## Results for crystals that contain oxygen: band gaps

This table holds calculated band gaps for 8 crystals that contain oxygen. The calculations used revTPSS and were run in VASP 6.6.1. The crystal structures used here had been relaxed beforehand with PBEsol. The mean atomic mass in the table is not a result of the calculations. It follows from the formula of each crystal.

| crystal | mean atomic mass (u) | band gap (eV) |
|---|---|---|
| BaSrTi2O6 (Pm) | 41.67 | 2.090 |
| GeO2 (P4_2/mnm) | 34.88 | 1.759 |
| NbInO4 (P-4m2) | 45.29 | 2.070 |
| AlIn3O6 (Cm) | 46.74 | 1.701 |
| SrLa2Cu2O6 (I4/mmm) | 53.50 | 0.000 |
| HfVO4 (I-4m2) | 48.90 | 0.000 |
| SrSeO4 (F-43m) | 38.43 | 3.415 |
| Ba2TiRuO6 (P4/mmm) | 51.96 | 0.000 |

Where the mean atomic mass is higher, the band gap is mostly smaller. BaSrTi2O6 does not follow this: its mean atomic mass is higher than that of GeO2 (41.67 u against 34.88 u), yet its band gap is larger (2.090 eV against 1.759 eV).